### Manganese-doped crystals that contain platinum, calculated change in volume per atom, maximum atomic spin moment and density of states near the Fermi level

Change in volume per atom, maximum atomic spin moment and density of states near the Fermi level were calculated for 10 manganese-doped crystals that contain platinum with PBEsol in the unnamed code and are collected below.

```
crystal	crystal structure	defect	change in volume (%)	max. spin moment of an atom (μB)	DOS within 0.4 eV of the Fermi level (states/eV per atom)
Al2Pt	antifluorite	Mn-doped, cell of 24 atoms	-0.84	1.246	0.470
PdPtTe4	P2/m	Mn-doped, cell of 24 atoms	-0.08	2.724	0.472
TiPt3	Cu3Au type	Mn-doped, cell of 32 atoms	-0.65	2.490	0.605
Pt2WMo	Pmm2	Mn-doped, cell of 32 atoms	-0.44	2.962	0.662
FePt3	P4/mmm	Mn-doped, cell of 32 atoms	0.19	3.799	0.914
Fe3Ni4Pd3Pt2	P2/m	Mn-doped, cell of 24 atoms	-0.91	3.212	0.917
FeCo3Ni3Pt	P-4m2	Mn-doped, cell of 32 atoms	0.45	2.934	1.111
Co3Ni3Pt2	Pmmm	Mn-doped, cell of 32 atoms	0.56	3.231	1.205
NiPt3	Cu3Au type	Mn-doped, cell of 32 atoms	0.41	3.506	1.396
Ni3Pt	Cu3Au type	Mn-doped, cell of 32 atoms	0.45	3.107	1.510
```

Where the change in volume per atom is larger, the density of states near the Fermi level is mostly higher too. Mn-doped PdPtTe4 vs Mn-doped Fe3Ni4Pd3Pt2: the change in volume per atom of Mn-doped PdPtTe4 is larger (-0.08 % vs -0.91 %), its density of states near the Fermi level lower (0.472 states/eV per atom vs 0.917 states/eV per atom). Contrary to the trend.